## Computed Poisson's ratio, transverse speed of sound and Young's modulus in crystals of three elements

The table below lists the Poisson's ratio, transverse speed of sound and Young's modulus of 19 crystals of three elements, which I calculated with rigid-ion Morse in LAMMPS.

```json
[
  {"crystal": "Si2SnO6", "structure": "C2", "Poisson's ratio": 0.23, "transverse speed of sound (km/s)": 2.0, "Young's modulus (GPa)": 35.3},
  {"crystal": "Sr3Ca2O5", "structure": "C2/m", "Poisson's ratio": 0.27, "transverse speed of sound (km/s)": 3.3, "Young's modulus (GPa)": 124.5},
  {"crystal": "SiSn3O8", "structure": "P2", "Poisson's ratio": 0.30, "transverse speed of sound (km/s)": 3.9, "Young's modulus (GPa)": 258.1},
  {"crystal": "TiGeO4", "structure": "Cmmm", "Poisson's ratio": 0.26, "transverse speed of sound (km/s)": 5.3, "Young's modulus (GPa)": 368.2},
  {"crystal": "Zr3SnO8", "structure": "R-3", "Poisson's ratio": 0.28, "transverse speed of sound (km/s)": 4.8, "Young's modulus (GPa)": 362.4},
  {"crystal": "TiSiO4", "structure": "P2", "Poisson's ratio": 0.05, "transverse speed of sound (km/s)": 3.1, "Young's modulus (GPa)": 49.5},
  {"crystal": "GeSnO4", "structure": "Cmmm", "Poisson's ratio": 0.27, "transverse speed of sound (km/s)": 4.5, "Young's modulus (GPa)": 346.2},
  {"crystal": "MgSiO3", "structure": "C2/m", "Poisson's ratio": 0.26, "transverse speed of sound (km/s)": 5.0, "Young's modulus (GPa)": 205.2},
  {"crystal": "SrTiO3", "structure": "P4/mbm", "Poisson's ratio": 0.26, "transverse speed of sound (km/s)": 4.4, "Young's modulus (GPa)": 242.8},
  {"crystal": "Mg2SnO4", "structure": "Pbam", "Poisson's ratio": 0.28, "transverse speed of sound (km/s)": 3.9, "Young's modulus (GPa)": 192.7},
  {"crystal": "MgNi3O4", "structure": "Pm-3m", "Poisson's ratio": 0.25, "transverse speed of sound (km/s)": 4.3, "Young's modulus (GPa)": 279.5},
  {"crystal": "Zn5CoO6", "structure": "P3m1", "Poisson's ratio": 0.38, "transverse speed of sound (km/s)": 2.6, "Young's modulus (GPa)": 104.5},
  {"crystal": "Si3SnO8", "structure": "Pmmm", "Poisson's ratio": 0.30, "transverse speed of sound (km/s)": 5.1, "Young's modulus (GPa)": 335.1},
  {"crystal": "SnSiO4", "structure": "Fmmm", "Poisson's ratio": 0.42, "transverse speed of sound (km/s)": 2.5, "Young's modulus (GPa)": 45.1},
  {"crystal": "ScAl3O6", "structure": "R-3", "Poisson's ratio": 0.31, "transverse speed of sound (km/s)": 5.3, "Young's modulus (GPa)": 291.0},
  {"crystal": "Ca3ZnO4", "structure": "R-3m", "Poisson's ratio": 0.32, "transverse speed of sound (km/s)": 3.6, "Young's modulus (GPa)": 141.1},
  {"crystal": "Co2Ni3O5", "structure": "R-3m", "Poisson's ratio": 0.25, "transverse speed of sound (km/s)": 4.0, "Young's modulus (GPa)": 266.9},
  {"crystal": "TiSiO4", "structure": "P2_1", "Poisson's ratio": -0.36, "transverse speed of sound (km/s)": 3.6, "Young's modulus (GPa)": 34.3},
  {"crystal": "ZrSnO4", "structure": "P2_1/c", "Poisson's ratio": 0.27, "transverse speed of sound (km/s)": 4.5, "Young's modulus (GPa)": 350.2}
]
```

- TiGeO4 had the highest Young's modulus in the table (368.2 GPa), and TiSiO4 (P2_1) had the lowest Young's modulus (34.3 GPa).
- Crystals with a higher Young's modulus mostly had a higher transverse speed of sound as well.
- One exception was MgNi3O4: its Young's modulus was higher than that of MgSiO3 (279.5 GPa against 205.2 GPa), yet its transverse speed of sound was lower (4.3 km/s against 5.0 km/s).
- I found a further exception in Zr3SnO8 compared with ScAl3O6. The Young's modulus of Zr3SnO8 was higher (362.4 GPa vs. 291.0 GPa), but the transverse speed of sound of Zr3SnO8 was lower (4.8 km/s vs. 5.3 km/s).
- Averaged over the 7 crystals that contain silicon, the Young's modulus was 137.5 GPa. For the others the mean was 255.8 GPa.